# Crystals of space group P4/mmm: formation energy, density, net spin moment per atom and mean nearest-neighbour distance

Below are the formation energy, density, net spin moment per atom and mean nearest-neighbour distance of 6 crystals of space group P4/mmm. All values come from PBE calculations run in the unnamed plane-wave code.

```
crystal     formation energy (eV/atom)  density (g/cm³)  net moment per atom (μB)  mean nearest-neighbour distance (Å)
Sr2ZrRuO6                       -2.485              5.7                     0.205                               2.1742
MnFe4Co2Pt                      -0.005             10.0                     2.109                               2.4754
V2MnFe                          -0.225              7.5                     0.153                               2.4837
BaHfFe2O6                       -1.894              7.8                     0.544                               2.0406
Fe2CoSi                         -0.270              7.4                     1.257                               2.4450
Ba2MnSnO6                       -2.142              6.8                     0.300                               2.1558
```

Among these crystals, MnFe4Co2Pt has the highest density (10.0 g/cm³) and Sr2ZrRuO6 the lowest (5.7 g/cm³). In general, the density is higher where the formation energy is higher, with some exceptions. For V2MnFe and BaHfFe2O6, things go the other way: V2MnFe leads in formation energy with -0.225 eV/atom against -1.894 eV/atom, but its density is lower, at 7.5 g/cm³ compared with 7.8 g/cm³. Averaged over the 3 crystals that contain oxygen, the density is 6.8 g/cm³, compared with 8.3 g/cm³ for all others.